Logged here are 19 crystals that contain zirconium with their minimum direct gap and formation energy, computed at the PBE level using CP2K.

```
crystal,structure,minimum direct gap (eV),formation energy (eV/atom)
Ba3Zr2SnO9,P-3m1,4.021,-2.9027
NaLaZrHfO6,I-4,3.852,-3.2262
ZrHfO4,P2_1,3.742,-3.5287
Ca3Zr2HfO9,Cmmm,3.724,-3.2093
ZrZnO3,R3c,3.565,-2.5409
BaZr2O5,C2/m,3.397,-3.2809
SrCaZr2O6,Cmmm,3.338,-3.2539
ZrSO,P2_13,3.085,-2.5419
ZrHf2SnO8,Amm2,2.997,-2.9662
Sr2ZrTiO6,Pmm2,2.877,-3.1940
ZrHfTi2O8,P2,2.771,-3.2528
PbZrO3,Pnma,2.724,-2.4821
KLaZrTiO6,P2/m,2.437,-3.0623
ZrHfPb2O6,Fm-3m,2.387,-2.5193
Sr2ZrPbO6,C2/m,1.770,-2.4928
SrZrAg2Se4,Cmm2,1.197,-0.9978
Zr2AgSbO6,P4/mmm,1.128,-2.0704
Zr3Ge3N8,Imm2,1.064,-0.6198
Zr7As4O8,P-1,0.331,-2.2722
```

For formation energy, the extremes are Zr3Ge3N8 at −0.6198 eV/atom and ZrHfO4 at −3.5287 eV/atom, the former being the highest and the latter the lowest in the set. By and large, the formation energy falls as the minimum direct gap rises. Crystals whose minimum direct gap is larger tend to have a formation energy that is lower.

Compare Ba3Zr2SnO9 and SrCaZr2O6. Although Ba3Zr2SnO9 has the larger minimum direct gap (4.021 eV, with 3.338 eV for SrCaZr2O6), its formation energy is higher, at −2.9027 eV/atom against −3.2539 eV/atom. ZrZnO3 and ZrHfTi2O8 are a further exception: ZrZnO3 has the larger minimum direct gap (3.565 eV against 2.771 eV), yet its formation energy is higher, at −2.5409 eV/atom against −3.2528 eV/atom. Mean formation energy: −3.1171 eV/atom for the 6 crystals that contain hafnium, −2.4394 eV/atom for all the others.